Calculated values of mean nearest-neighbour distance and band gap for crystals that contain oxygen

This table holds calculated values, not measured ones: the mean nearest-neighbour distance and band gap of 12 crystals that contain oxygen, obtained with PBE in Quantum ESPRESSO. Unlike the other columns, the mean atomic mass follows from the formula alone.

| crystal | structure | mean nearest-neighbour distance (Å) | mean atomic mass (u) | band gap (eV) |
|---|---|---|---|---|
| CaCO3 | R-3c | 1.515 | 20.0 | 5.056 |
| Al2O3 | R-3m | 1.689 | 20.4 | 2.776 |
| Zn3SiO5 | R3m | 1.821 | 33.8 | 1.076 |
| HfTiO4 | P-42_1m | 1.985 | 48.4 | 2.294 |
| Mg3ZnO4 | Imm2 | 2.023 | 25.3 | 2.447 |
| LiLaTi2O6 | P4/mmm | 2.089 | 33.8 | 2.054 |
| BaSrMn2O6 | P-3m1 | 2.090 | 43.1 | 0.286 |
| Mn3Cu2O5 | R-3m | 2.132 | 37.2 | 0.000 |
| KTaO3 | R3m | 2.159 | 53.6 | 2.187 |
| RbPb2IO6 | Fm-3m | 2.205 | 72.3 | 1.927 |
| SbO2 | fluorite | 2.304 | 51.3 | 0.000 |
| In2TeO | R-3m | 2.704 | 93.3 | 0.000 |

I find the largest mean nearest-neighbour distance for In2TeO, 2.704 Å, and the smallest for CaCO3, 1.515 Å. As a tendency, the mean nearest-neighbour distance and the mean atomic mass rise together in this table. The tendency does not hold for LiLaTi2O6 and HfTiO4. The mean nearest-neighbour distance of LiLaTi2O6 is 2.089 Å and that of HfTiO4 is 1.985 Å, but the mean atomic mass of LiLaTi2O6, 33.8 u, is lower than the 48.4 u of HfTiO4.

Keep in mind that some of these crystals exist only on paper, and that these calculations do not show whether all of them can be made.